# Crystals of three elements compared by elastic constant C12, elastic constant C13 and minimum direct gap

Calculations with PW91 in SIESTA 5.4.2 provided the elastic constant C12, elastic constant C13 and minimum direct gap of 9 crystals of three elements, which are summarized in the table below.

| crystal | structure | C12 (GPa) | C13 (GPa) | minimum direct gap (eV) |
|---|---|---|---|---|
| Sc2InN3 | I4/mmm | 65 | 116.9 | 0.567 |
| CdHgS2 | P3m1 | 58 | 46.7 | 0.460 |
| MgSiP2 | I-42d | 49 | 58.0 | 1.403 |
| ZnCd2S3 | I-4m2 | 34 | 53.8 | 1.342 |
| MgCdTe2 | P3m1 | 32 | 24.9 | 1.271 |
| ZnCd2Se3 | I-4m2 | 30 | 44.5 | 0.693 |
| KBaI3 | P4/mbm | 15 | 4.8 | 3.478 |
| KCaI3 | P4/mbm | 15 | 8.9 | 3.768 |
| KMgP | P4/nmm | 11 | 17.2 | 1.734 |

The largest minimum direct gap in the table belongs to KCaI3, at 3.768 eV, and the smallest to CdHgS2, at 0.460 eV. The elastic constant C12 and the minimum direct gap tend to move in opposite directions: a higher elastic constant C12 usually comes with a smaller minimum direct gap. Against this trend, MgSiP2 has a higher elastic constant C12 than ZnCd2Se3 (49 GPa versus 30 GPa), and still the minimum direct gap of MgSiP2 is larger: 1.403 eV against 0.693 eV. Crystals that contain potassium, of which there are 3, show a mean minimum direct gap of 2.993 eV, while the other crystals average 0.956 eV.